### Calculated Fermi velocity and density of states near the Fermi level of elemental crystals

Here are 10 elemental crystals with their Fermi velocity and density of states near the Fermi level. Every value was computed with LDA, and the runs were done in FLEUR. The crystal structures were relaxed beforehand with PBE+D3(BJ).

| crystal | mean Fermi velocity (×10⁵ m/s) | DOS within 0.2 eV of the Fermi level (states/eV per atom) |
|---|---|---|
| Ag (hcp) | 12.5 | 0.291 |
| S (R-3m) | 15.0 | 0.441 |
| Li (hcp) | 7.4 | 0.481 |
| S (C2/m) | 6.1 | 0.199 |
| Se (Pm-3m) | 16.4 | 0.480 |
| Al (hcp) | 14.8 | 0.403 |
| Zn (hcp) | 12.9 | 0.221 |
| Cd (hcp) | 11.6 | 0.308 |
| S (Pbam) | 8.4 | 0.423 |
| Se (Pbam) | 10.2 | 0.474 |

At the top of the range, the Fermi velocity of Se (Pm-3m) is highest, at 16.4 ×10⁵ m/s. At the bottom sits S (C2/m), with 6.1 ×10⁵ m/s. Across this set, knowing the Fermi velocity of a crystal says little about its density of states near the Fermi level.